For this exercise we calculated the density of states near the Fermi level, density and volume per atom of 9 crystals that contain indium with PBE, using ABINIT, and collected the results in the table. Keep in mind that PBE usually gives volumes slightly larger than measured ones, and so densities that are slightly too low.

| crystal | DOS within 0.2 eV of the Fermi level (states/eV per atom) | density (g/cm³) | volume per atom (Å³) |
|---|---|---|---|
| Mn3InC (Pm-3m) | 1.06 | 7.89 | 12.3 |
| InPt3 (Cu3Au type) | 0.79 | 17.51 | 16.6 |
| Zr3Ti3In2C2 (P-4m2) | 0.66 | 6.42 | 17.3 |
| InP (rock salt) | 0.56 | 5.69 | 21.3 |
| In2SbAs (P-4m2) | 0.42 | 5.35 | 33.1 |
| TaInS2 (P6_3/mmc) | 0.41 | 6.92 | 21.6 |
| InPd (CsCl type) | 0.39 | 10.14 | 18.1 |
| InBP2 (P3m1) | 0.11 | 4.23 | 18.4 |
| AlInSbP (P3m1) | 0.08 | 4.38 | 27.9 |

- The density of states near the Fermi level is highest for Mn3InC, at 1.06 states/eV per atom, and lowest for AlInSbP, at 0.08 states/eV per atom.
- In most cases, the crystal with the higher density of states near the Fermi level has the smaller volume per atom.
- In2SbAs and InBP2 go against this. The density of states near the Fermi level is higher for In2SbAs (0.42 states/eV per atom) than for InBP2 (0.11 states/eV per atom), whereas the volume per atom of In2SbAs, 33.1 Å³, is larger than that of InBP2, 18.4 Å³.
- Another case that goes against the trend involves InP and InPd. Although the density of states near the Fermi level of InP (0.56 states/eV per atom) is higher than that of InPd (0.39 states/eV per atom), the volume per atom of InP (21.3 Å³) is larger than that of InPd (18.1 Å³).
- Among the crystals that contain phosphorus, 3 in number, the density of states near the Fermi level averages 0.25 states/eV per atom. The other crystals average 0.62 states/eV per atom.